Computed bulk modulus, formation energy and density of crystals of space group Pm

Each row is one of 13 crystals of space group Pm. The columns hold bulk modulus, formation energy and density. The values come from MACE-MPA-0 calculations run in MACE 0.3.16.

| crystal | bulk modulus (GPa) | formation energy (eV/atom) | density (g/cm³) |
|---|---|---|---|
| Al3GaP2N2 | 104 | −0.66 | 3.28 |
| Mn2ZnCdS4 | 50 | −0.64 | 3.82 |
| AlGa7Sb2P6 | 69 | −0.33 | 4.26 |
| MgCdCu4Si2Se8 | 57 | −0.47 | 4.89 |
| Ti5NiPd2Si8 | 123 | −0.53 | 5.27 |
| TiNiPd2Si4 | 132 | −0.47 | 6.26 |
| MgZnBi4O12 | 81 | −1.16 | 7.33 |
| TiNi2PdGe4 | 113 | −0.30 | 7.62 |
| Mn2Rh2Pb3Sb | 66 | −0.01 | 9.85 |
| TiPt3Si3Ge | 143 | −0.61 | 10.48 |
| Co2Pt2SiGe3 | 156 | −0.40 | 10.68 |
| Fe3CoNi6Pt2 | 198 | −0.10 | 11.08 |
| Ni3Pd2Pt3Si4 | 184 | −0.59 | 11.19 |

The density ranges from 3.28 g/cm³ for Al3GaP2N2 to 11.19 g/cm³ for Ni3Pd2Pt3Si4. A higher bulk modulus tends to go with a higher density. Ti5NiPd2Si8 and Mn2Rh2Pb3Sb are one exception to this. The bulk modulus of Ti5NiPd2Si8 is higher (123 GPa against 66 GPa). Its density is lower (5.27 g/cm³ against 9.85 g/cm³). The tendency also fails for Al3GaP2N2 and MgCdCu4Si2Se8. Al3GaP2N2 has the higher bulk modulus of the two, with 104 GPa compared to 57 GPa. Its density of 3.28 g/cm³ is nevertheless lower than the 4.89 g/cm³ of MgCdCu4Si2Se8. The 4 crystals that contain platinum have a mean density of 10.86 g/cm³. The others have a mean of 5.84 g/cm³.

Not every crystal listed here is known to be synthesizable. Some are hypothetical.